This table contains formation energy, density and minimum direct gap of 11 crystals of three elements, computed at the PBE level with CP2K 2026.2.

```
crystal,structure,formation energy (eV/atom),density (g/cm³),minimum direct gap (eV)
NaBiO2,C2/c,-1.313,6.8,0.978
Ge2Sb2S5,Cm,-0.200,4.0,0.465
YAlO3,Imma,-3.283,5.2,4.395
AlPO4,P6_3mc,-2.574,1.9,5.296
KNbO3,R-3,-2.511,3.8,3.994
LiSbS2,P-3m1,-0.627,3.8,1.157
ZrSnO3,cubic perovskite,-2.318,5.8,1.744
PtSnS,P2_13,-0.552,9.6,0.960
MgPbSe2,R-3m,-0.852,6.3,0.912
ScAlN2,R3m,-1.451,3.3,3.139
LaTaO4,C2/c,-3.264,7.5,4.341
```

Where the formation energy is higher, the minimum direct gap is usually smaller. One exception is given by AlPO4 and YAlO3, with values of formation energy of −2.574 eV/atom and −3.283 eV/atom and values of minimum direct gap of 5.296 eV and 4.395 eV. Here the crystal with the higher formation energy, AlPO4, has the larger minimum direct gap. A mean formation energy of −2.544 eV/atom is found for the 6 crystals that contain oxygen. For the others, the mean is −0.736 eV/atom. The formation energy is highest for Ge2Sb2S5 and lowest for YAlO3, with values of −0.200 eV/atom and −3.283 eV/atom respectively.